VASP was used with PBE+D3(BJ) to calculate the energy above the bulk and band gap of 13 sheets that contain aluminium. The table gives the results.

```
crystal	form	energy above the bulk (J/m²)	band gap (eV)
Ti5AlI2	single layer	0.436	0.0
VAlTe4	single layer	0.527	0.0
AlCuAsI	single layer	0.603	0.0
MgAlGaS4	single layer	0.903	0.0
VAlSe2S2	2 layers	0.471	0.0
AlPd5I2	2 layers	0.588	0.0
VAlSe4	single layer	0.490	0.0
Al2GePbI2	single layer	0.316	0.0
MnAlGaSe4	single layer	0.440	0.0
Al2SbAs	single layer	0.426	0.2
AlCuI4	2 layers	0.263	0.5
AlGaIn2Te2Se2	2 layers	0.321	0.8
Al2SeS	2 layers	0.285	1.7
```

MgAlGaS4 has the highest energy above the bulk in the table, at 0.903 J/m². AlCuI4 has the lowest, at 0.263 J/m². Crystals with a larger band gap mostly have a lower energy above the bulk. Al2SbAs is an exception. Its band gap is larger than that of Al2GePbI2, 0.2 eV against 0.0 eV. Yet its energy above the bulk is higher, 0.426 J/m² against 0.316 J/m².